FLEUR calculations with WC gave the net spin moment per atom and degree of spin polarisation near the Fermi level of the 14 crystals that contain gadolinium set out in the table. The geometries used here come from an earlier relaxation with PBEsol. The mean atomic mass given in the table is simply taken from the formula of each crystal.

| crystal | net moment per atom (μB) | degree of spin polarisation (%) | mean atomic mass (u) |
|---|---|---|---|
| GdYSi4 (I-4m2) | 1.13 | 13.7 | 59.75 |
| GdMgNi4 (F-43m) | 1.15 | 0.9 | 69.39 |
| GdMgCo4 (F-43m) | 1.87 | 62.8 | 69.55 |
| GdCoNi4 (Cmmm) | 1.61 | 51.0 | 75.16 |
| GdCo5 (P6/mmm) | 2.31 | 73.5 | 75.32 |
| GdCu5 (P6/mmm) | 1.20 | 2.3 | 79.16 |
| GdCrGe3 (P6_3/mmc) | 1.65 | 65.4 | 85.43 |
| GdN (rock salt) | 3.50 | 71.2 | 85.63 |
| GdP (rock salt) | 3.49 | 37.6 | 94.11 |
| Gd2SiGe (Amm2) | 3.63 | 26.3 | 103.80 |
| GdRh5 (P6/mmm) | 1.15 | 2.9 | 111.97 |
| GdYPt2Pb2 (R3m) | 1.23 | 10.4 | 175.12 |
| GdInPt4 (F-43m) | 1.16 | 1.4 | 175.40 |
| GdIr3 (Cu3Au type) | 1.70 | 13.3 | 183.48 |

Net spin moment per atom and degree of spin polarisation near the Fermi level broadly go together here: a larger net spin moment per atom usually comes with a higher degree of spin polarisation near the Fermi level. It does not hold for GdCu5 against GdYSi4: net spin moment per atom 1.20 μB against 1.13 μB, but degree of spin polarisation near the Fermi level 2.3 % against 13.7 %, so the degree of spin polarisation near the Fermi level of GdCu5 is lower. Gd2SiGe and GdCrGe3 also break the pattern. Although Gd2SiGe has a larger net spin moment per atom than GdCrGe3 (3.63 μB and 1.65 μB respectively), its degree of spin polarisation near the Fermi level is lower: 26.3 %, compared with 65.4 %. For net spin moment per atom, the extremes are Gd2SiGe at 3.63 μB and GdYSi4 at 1.13 μB, the former being the largest and the latter the smallest in the set.